# Table of formation energy, effective hole mass, lattice parameter a and band gap for crystals of space group I4/m that contain oxygen

Below are calculated values of the formation energy, effective hole mass, lattice parameter a and band gap for 6 crystals of space group I4/m that contain oxygen. The method is PBEsol, and the program is CP2K. The band gaps here come from PBEsol. Such values are usually smaller than measured ones.

| crystal | formation energy (eV/atom) | hole mass (mₑ) | a (Å) | band gap (eV) |
|---|---|---|---|---|
| Sr2NbSbO6 | -2.4894 | 0.325 | 5.822 | 1.305 |
| Ca2TaSbO6 | -2.4947 | 0.395 | 5.726 | 1.809 |
| Sr2NbBiO6 | -2.5127 | 0.416 | 5.876 | 2.084 |
| Ba4CaO5 | -2.6000 | 0.908 | 8.572 | 2.054 |
| ZrHfPb2O6 | -2.6319 | 0.721 | 5.807 | 2.125 |
| Sr4CaO5 | -2.8350 | 0.793 | 8.056 | 3.359 |

The lattice parameter a ranges from 5.726 Å for Ca2TaSbO6 to 8.572 Å for Ba4CaO5. Crystals with a larger effective hole mass mostly have a larger lattice parameter a as well. There are exceptions. The tendency fails for Ca2TaSbO6 and Sr2NbSbO6. Of the two, Ca2TaSbO6 has the larger effective hole mass, with 0.395 mₑ against 0.325 mₑ. But the lattice parameter a of Ca2TaSbO6 is smaller: 5.726 Å against 5.822 Å.